The unnamed code was used with PBEsol to calculate the density, degree of spin polarisation near the Fermi level and mean nearest-neighbour distance of the 11 crystals that contain platinum tabulated below.

```
crystal      structure  density (g/cm³)  degree of spin polarisation (%)  mean nearest-neighbour distance (Å)
Mn3Au2PtSb3       P3m1             10.0                             3.28                               2.6920
MnPd2Pt2Ru3       Pmmm             14.5                            19.86                               2.6282
Fe6CuPt         P4/mmm             10.5                            21.26                               2.5094
CrPt            P4/mmm             15.6                            30.38                               2.6313
Fe2Co3Pt3        P-4m2             14.4                            43.01                               2.5692
FeCoPt2         P4/mmm             15.9                            43.19                               2.6437
CoCu5Pt             Cm             11.4                            53.28                               2.4956
Fe6AuPt         P4/mmm             12.0                            59.65                               2.5989
Fe6AgPt         P4/mmm             10.5                            59.73                               2.5967
Co2Ni2Pt           R3m             12.3                            72.02                               2.4578
Mn3Co2PtSb3       P3m1              9.3                            82.47                               2.4740
```

As a rule, though not without exception, a larger mean nearest-neighbour distance is accompanied by a lower degree of spin polarisation near the Fermi level in this set. The trend does not hold for FeCoPt2 and Fe6CuPt. Although FeCoPt2 has the larger mean nearest-neighbour distance of the two (2.6437 Å versus 2.5094 Å), its degree of spin polarisation near the Fermi level of 43.19 % is higher than that of Fe6CuPt (21.26 %).